Listed here are 8 crystals of space group Pmm2 with their density of states near the Fermi level, maximum atomic spin moment and degree of spin polarisation near the Fermi level, all calculated with PBE using FLEUR MaX-R8.1. Before these calculations, the crystal structures were relaxed with PBEsol.

| crystal | DOS within 0.2 eV of the Fermi level (states/eV per atom) | max. spin moment of an atom (μB) | degree of spin polarisation (%) |
|---|---|---|---|
| FeCo2Ni4Au | 0.99 | 2.71 | 67.57 |
| Mn2FeNi4Pt | 1.13 | 3.11 | 22.34 |
| MnFeNi5Pt | 0.76 | 3.29 | 25.80 |
| MnCoNi6 | 1.16 | 3.01 | 56.18 |
| Fe2Ni2PdPt3 | 0.87 | 3.13 | 51.59 |
| CoNi2Cu2Rh | 1.24 | 1.75 | 57.82 |
| MnAg3 | 0.48 | 3.90 | 40.26 |
| FeCoNi | 0.76 | 2.61 | 55.43 |

Of the crystals listed, MnAg3 has the largest maximum atomic spin moment (3.90 μB) and CoNi2Cu2Rh the smallest maximum atomic spin moment (1.75 μB). There is a general tendency for a higher degree of spin polarisation near the Fermi level to be accompanied by a smaller maximum atomic spin moment. The tendency does not hold for MnAg3 and Mn2FeNi4Pt. Here the crystal with the higher degree of spin polarisation near the Fermi level, MnAg3 (40.26 % against 22.34 %), has the larger maximum atomic spin moment (3.90 μB against 3.11 μB). Taking the 4 crystals that contain cobalt separately gives a mean maximum atomic spin moment of 2.52 μB, while the remaining crystals average 3.36 μB.